Here are 12 crystals of four elements, each with its maximum atomic spin moment and volume per atom. The numbers come from calculations with PBE+U, run in VASP 6.6.1.

```
crystal	structure	max. spin moment of an atom (μB)	volume per atom (Å³)
KEuCo4P4	Cmmm	6.7	16.9
Gd3Mn4Co7B4	Cmmm	7.0	12.5
BaNb2V2O9	Cmc2_1	1.9	15.7
TaNbCo2O8	C2/m	0.0	11.9
BaVGe2O7	Cmcm	1.1	15.1
Ba5Ni4NO13	Pm	1.6	14.7
VNiBi2O8	Imm2	1.8	12.6
V2Zn2SiO7	P-42_1m	1.9	13.3
EuIn2Co4Ni5	P4/mbm	6.7	14.0
Na3Li5CrO6	P6_3cm	2.0	12.1
Fe2Si4Pb3O14	P321	4.2	12.9
Sr2AlCoO5	Ima2	2.9	13.3
```

The maximum atomic spin moment spans a range from 0.0 μB for TaNbCo2O8 to 7.0 μB for Gd3Mn4Co7B4. In this table, the maximum atomic spin moment and the volume per atom show no clear relation. Among the crystals, 9 contain oxygen. Their mean maximum atomic spin moment is 1.9 μB, compared with 6.8 μB for the others. Computing a crystal's properties does not show that it can be made. Several of these crystals exist only on paper.